### Densities of states near the Fermi level of crystals of space group R3m

I ran 20 crystals of space group R3m through SIESTA 5.4.2 at the LDA level. The table gives their densities of states near the Fermi level. The structures were relaxed with r2SCAN before these calculations. The mean atomic mass only depends on the formula. It isn't one of the calculated values.

\begin{tabular}{lrr}
\hline
crystal & mean atomic mass (u) & DOS within 0.2 eV of the Fermi level (states/eV per atom) \\
\hline
HfTaNb2C4 & 74 & 0.31 \\
Ti2TaNbN4 & 53 & 0.43 \\
TiWSiC & 68 & 0.72 \\
AlCu2Ir & 87 & 0.44 \\
Zr2Ti2CN3 & 42 & 0.35 \\
HfTiNb2C4 & 58 & 0.31 \\
Nb3WMo3 & 107 & 0.86 \\
In4As2PN & 82 & 0.09 \\
MoSiC2 & 37 & 0.39 \\
TiTa2NbN4 & 70 & 0.43 \\
TaNbVC2 & 70 & 0.40 \\
SiGeSn2 & 85 & 0.18 \\
SiSn2Pb & 118 & 0.13 \\
TiMoCN & 42 & 0.39 \\
Ga4As2PN & 59 & 0.07 \\
VSiC2 & 26 & 0.55 \\
TiSbO3 & 44 & 0.72 \\
WSiC2 & 59 & 0.39 \\
HfNb2VC4 & 58 & 0.42 \\
NbSiC2 & 36 & 0.47 \\
\hline
\end{tabular}

The density of states near the Fermi level ranges from 0.07 states/eV per atom for Ga4As2PN to 0.86 states/eV per atom for Nb3WMo3. Sorting by mean atomic mass doesn't put the densities of states near the Fermi level in any clear order. The 3 crystals that contain tungsten have a mean density of states near the Fermi level of 0.66 states/eV per atom. The others average 0.36 states/eV per atom. Ga4As2PN and HfNb2VC4 are close in mean atomic mass (59 u, 58 u) but not in density of states near the Fermi level (0.07 states/eV per atom, 0.42 states/eV per atom).